The table lists the maximum gap near the Fermi level and maximum shift of a host atom of 10 lithium interstitials in crystals that contain oxygen, all calculated with PBE in Quantum ESPRESSO.

```
crystal     crystal structure                                                                     defect  max. gap near the Fermi level (eV)  max. shift of a host atom (Å)
SrSnO3       cubic perovskite                                          Li interstitial, cell of 41 atoms                               1.027                           0.38
LiNbO2               P6_3/mmc  Li interstitial, +1% biaxial strain in the (0001) plane, cell of 33 atoms                               1.594                           0.33
MgZnO2                     Cm                                          Li interstitial, cell of 37 atoms                               1.923                           0.17
ZrTiPb2O6                P4mm                                          Li interstitial, cell of 31 atoms                               2.347                           0.84
AlGa2InO6                  R3                                          Li interstitial, cell of 41 atoms                               2.449                           0.30
HfTiO4                P-42_1m                                          Li interstitial, cell of 25 atoms                               2.739                           0.13
TiO2                     Pnma                                          Li interstitial, cell of 25 atoms                               2.984                           0.34
Li16Nb2N8O                R-3                                          Li interstitial, cell of 28 atoms                               3.192                           0.18
NaLiNb2O6                  R3                                          Li interstitial, cell of 41 atoms                               3.669                           0.45
TiSiO4                    I-4                                          Li interstitial, cell of 25 atoms                               3.835                           0.49
```

The maximum gap near the Fermi level and the maximum shift of a host atom appeared unrelated across the table. The maximum shift of a host atom ranged from 0.13 Å for the Li interstitial in HfTiO4 to 0.84 Å for the Li interstitial in ZrTiPb2O6.